For 19 crystals that contain iodine, we calculated the maximum zone-centre phonon frequency without LO shift, minimum optical phonon frequency and elastic constant C11 with PET-OMat-S+D3(BJ), using UPET. The results are collected in the following table. The mean atomic mass in the table is not a calculated result. It follows directly from the formula.

| crystal | structure | max. phonon at Γ, no LO shift (cm⁻¹) | mean atomic mass (u) | min. optical phonon at Γ (cm⁻¹) | C11 (GPa) |
|---|---|---|---|---|---|
| Mg2PI | R3m | 417.20 | 52 | 46.76 | 64 |
| Mg2PI | R-3m | 311.84 | 52 | 36.51 | 116 |
| Na3HI2 | P4/mmm | 894.68 | 54 | −148.62 | 30 |
| Mg2AsI | R3m | 350.45 | 63 | 41.41 | 59 |
| ZrPI | P3m1 | 299.29 | 83 | 92.02 | 81 |
| LuCuIN | P3m1 | 574.04 | 95 | 57.83 | 153 |
| LuCuAsI | P3m1 | 258.48 | 110 | 23.83 | 55 |
| ZrZnI6 | R3 | 190.79 | 115 | 26.54 | 29 |
| In2SbI | P6_3mc | 176.29 | 120 | 13.08 | 33 |
| HgICl | P-4m2 | 208.30 | 121 | 11.43 | 34 |
| LuCuSbI | P3m1 | 206.60 | 122 | 25.95 | 39 |
| CsTlICl | P4mm | 110.66 | 125 | 17.74 | 22 |
| TiPbI6 | R3 | 184.15 | 127 | 27.78 | 23 |
| ZnHgI4 | P-4m2 | 196.10 | 129 | 18.73 | 37 |
| ZnPbI4 | P3m1 | 155.17 | 130 | 15.56 | 29 |
| BiSbI6 | R3 | 151.68 | 137 | 35.01 | 26 |
| CdHgI4 | P-4m2 | 160.09 | 137 | 16.18 | 31 |
| CdPbI4 | P3m1 | 137.29 | 138 | 15.66 | 28 |
| LuCuBiI | P3m1 | 165.27 | 144 | 29.78 | 39 |

Looking at the elastic constant C11 column, the values range from 22 GPa for CsTlICl up to 153 GPa for LuCuIN. On the whole, a higher elastic constant C11 tends to come with a higher maximum zone-centre phonon frequency without LO shift. LuCuAsI and Na3HI2 go against this tendency. With an elastic constant C11 of 55 GPa, LuCuAsI is above Na3HI2 (30 GPa), while the maximum zone-centre phonon frequency without LO shift of LuCuAsI, 258.48 cm⁻¹, is lower than that of Na3HI2, 894.68 cm⁻¹. Compare ZnPbI4 with TiPbI6 as well: with 29 GPa against 23 GPa, ZnPbI4 has the higher elastic constant C11, but with 155.17 cm⁻¹ against 184.15 cm⁻¹, its maximum zone-centre phonon frequency without LO shift is lower. Some of the phonon frequencies in the table may be negative. These are imaginary frequencies written with a minus sign, and they show that the structure is not stable as given.